# Crystals that contain germanium: bulk modulus and volume per atom

For each of 8 crystals that contain germanium, bulk modulus and volume per atom are given. These were obtained with PBEsol, run in CP2K.

```
crystal    structure  bulk modulus (GPa)  volume per atom (Å³)
SiGeSe2S2         C2                22.6                  24.6
SiGeSn2          R3m                50.6                  28.9
SiGe2           Cmcm                72.0                  22.5
SiGe        wurtzite                76.8                  21.8
Ge3C            P3m1                87.0                  17.6
Ge3N4          I-43d               167.7                  11.6
RuGe       CsCl type               224.6                  13.8
GeSnC6         P-42m               227.4                   9.5
```

A tendency is seen: as the bulk modulus rises, the volume per atom mostly falls. Compare SiGeSn2 (bulk modulus 50.6 GPa, volume per atom 28.9 Å³) with SiGeSe2S2 (bulk modulus 22.6 GPa, volume per atom 24.6 Å³). SiGeSn2 has the higher bulk modulus, yet the larger volume per atom. The mean volume per atom is 24.4 Å³ for the 4 crystals that contain silicon and 13.1 Å³ for all others. The volume per atom ranges from 9.5 Å³ for GeSnC6 to 28.9 Å³ for SiGeSn2.